**Computed work function and density of states near the Fermi level of films with (100) faces**

Each row holds one of 13 films with (100) faces. The columns give work function and density of states near the Fermi level. The values come from calculations with PBEsol in SIESTA. The crystal structures had been relaxed beforehand with PBE.

| crystal | crystal structure | film | work function (eV) | DOS within 0.2 eV of the Fermi level (states/eV per atom) |
|---|---|---|---|---|
| BaNi2As2(100) | I4/mmm | 6.2 Å | 3.111 | 0.769 |
| Ta3Nb2W5(100) | – | 8 Å, Nb at the surface | 3.345 | 1.067 |
| ZrHf5N6(100) | C2/m | 9.7 Å | 3.105 | 0.363 |
| W2MoSi6(100) | C2/m | 15.7 Å | 4.470 | 0.338 |
| NbW2(100) | Fmmm | 8.0 Å | 3.665 | 1.017 |
| TaW(100) | – | 8 Å, Ta at the surface | 3.407 | 1.041 |
| Ba2PdO3(100) | Immm | 7.7 Å | 1.722 | 0.206 |
| Hf4N3(100) | I4/mmm | 6.8 Å | 2.446 | 0.508 |
| Ta2Al3Ni3(100) | – | 8 Å, Ni at the surface | 4.106 | 0.931 |
| MnGaGe(100) | P4/nmm | 3.9 Å | 4.365 | 0.644 |
| NiSi(100) | Pnma | 7.7 Å | 4.703 | 0.548 |
| Nb2Mo3(100) | C2/m | 13.1 Å | 3.741 | 0.744 |
| ZrTiSi2(100) | Pmn2_1 | 5.6 Å | 3.710 | 0.543 |

No clear link between the density of states near the Fermi level and the work function appears in these data. In the table, 3 crystals contain tantalum. Their mean density of states near the Fermi level is 1.013 states/eV per atom, against 0.568 states/eV per atom for the rest.